For this exercise we computed the defect formation energy and gap between filled and empty levels of 7 point defects in crystals that contain zirconium with r2SCAN, using VASP 6.6.1, and collected the results in the following table.

| crystal | crystal structure | defect | defect formation energy (eV) | gap between filled and empty levels (eV) |
|---|---|---|---|---|
| Zr3SiO8 | P-43m | Zr vacancy, cell of 47 atoms | 16.7 | 0.95 |
| ScZrAgSe4 | Imma | Zr vacancy, cell of 27 atoms | 7.6 | 0.00 |
| ZrHf3O8 | P-4m2 | Zr interstitial, cell of 49 atoms | 3.7 | 1.10 |
| Zr3HfO8 | I-42m | H interstitial, cell of 25 atoms | 3.0 | 0.00 |
| ZrO2 | P4_2/mnm | H interstitial, cell of 25 atoms | 2.1 | 0.00 |
| Zr2HfTiO8 | I-4 | Ti interstitial, cell of 25 atoms | 1.6 | 0.42 |
| ZrSiC2 | R3m | O interstitial, cell of 65 atoms | -2.8 | 1.20 |

For this set of crystals, the gap between filled and empty levels neither rises nor falls in any recognisable way with the defect formation energy.

All defects here are neutral, and their energies refer to atoms exchanged with the pure elements.